### Crystals with the zinc-blende structure: calculated mean nearest-neighbour distance and formation energy

For 11 crystals with the zinc-blende structure we calculated the mean nearest-neighbour distance and formation energy with PET-MAD-S 1.6, using UPET. The results are collected in the table below.

| crystal | mean nearest-neighbour distance (Å) | formation energy (eV/atom) |
|---|---|---|
| BN | 1.56 | -1.36 |
| AlN | 1.89 | -1.63 |
| GaN | 1.95 | -0.67 |
| TaN | 2.05 | -0.83 |
| NbN | 2.06 | -0.89 |
| InN | 2.16 | -0.11 |
| NaF | 2.20 | -2.83 |
| PtSe | 2.44 | -0.02 |
| TiGe | 2.52 | 0.44 |
| BiAs | 2.89 | 0.35 |
| BiTe | 3.14 | 0.31 |

The largest mean nearest-neighbour distance in the table belongs to BiTe, and the smallest mean nearest-neighbour distance belongs to BN. The table shows a positive tendency between formation energy and mean nearest-neighbour distance. A higher formation energy mostly comes with a larger mean nearest-neighbour distance. When GaN and NaF are compared, the tendency is reversed: GaN has the higher formation energy, -0.67 eV/atom against -2.83 eV/atom, yet its mean nearest-neighbour distance is smaller, 1.95 Å against 2.20 Å. TiGe and BiTe are a further exception. The formation energy is higher for TiGe (0.44 eV/atom) than for BiTe (0.31 eV/atom), but the mean nearest-neighbour distance does not follow, since 2.52 Å for TiGe is smaller than 3.14 Å for BiTe. A clean group trend appears in BN 1.56 Å, AlN 1.89 Å, GaN 1.95 Å, InN 2.16 Å: as one element moves down its group, the mean nearest-neighbour distance rises step by step.